Crystals that contain scandium: band gap, electronic permittivity and effective electron mass

For 7 crystals that contain scandium, the table gives the band gap, electronic permittivity and effective electron mass as calculated with r2SCAN+D3(BJ) in the unnamed plane-wave code. Before these calculations, we relax the crystal structures with r2SCAN.

| crystal | structure | band gap (eV) | electronic relative permittivity | electron mass (mₑ) |
|---|---|---|---|---|
| Y2ScGaN4 | Pm | 2.0 | 6.306 | 0.39 |
| YScAlGaN4 | Pm | 2.2 | 5.757 | 0.32 |
| Y2ScAg3O6 | C2/m | 2.7 | 4.860 | 0.61 |
| Sc2TaNbO8 | P2 | 4.2 | 4.827 | 2.11 |
| MgSc2GeO6 | P2_1/c | 5.0 | 4.225 | 1.77 |
| LuY2ScO6 | Cm | 4.5 | 3.937 | 1.65 |
| ScAl2InO6 | Cm | 4.0 | 3.709 | 0.38 |

On the whole, the crystals with the larger effective electron mass also have the larger band gap. Compare Y2ScGaN4 and YScAlGaN4. The effective electron mass of Y2ScGaN4 is larger, 0.39 mₑ against 0.32 mₑ, but its band gap is smaller: 2.0 eV against 2.2 eV. If we take the 4 crystals that contain yttrium, their effective electron mass averages 0.74 mₑ. The rest average 1.42 mₑ. The effective electron mass ranges from 0.32 mₑ for YScAlGaN4 to 2.11 mₑ for Sc2TaNbO8.